Basal-plane product of resistivity and mean free path, Debye temperature and Poisson's ratio of crystals of two elements: calculated values

Using VASP 6.6.1 and PBE, we determined the basal-plane product of resistivity and mean free path, Debye temperature and Poisson's ratio of 10 crystals of two elements. The table summarizes these results.

| crystal | structure | basal-plane product of resistivity and mean free path (×10⁻¹⁶ Ω m²) | elastic Debye temperature (K) | Poisson's ratio |
|---|---|---|---|---|
| NbN | WC type | 57.03 | 762.69 | 0.222 |
| NiRu2 | CdI2 type | 3.97 | 485.83 | 0.281 |
| HfAl3 | I4/mmm | 15.15 | 460.15 | 0.193 |
| PdRu | P4/mmm | 4.58 | 417.90 | 0.296 |
| CuIr | P4/nmm | 9.52 | 355.00 | 0.292 |
| PtIr | P4/mmm | 4.27 | 326.59 | 0.316 |
| MnPd | P4/mmm | 14.15 | 323.38 | 0.332 |
| Li5Zn | P-62m | 12.15 | 300.60 | 0.309 |
| AgIr | P4/nmm | 10.29 | 286.56 | 0.307 |
| Ta2Ag | CdI2 type | 16.08 | 227.04 | 0.373 |

Within this set of crystals, the basal-plane product of resistivity and mean free path showed no clear dependence on the Debye temperature.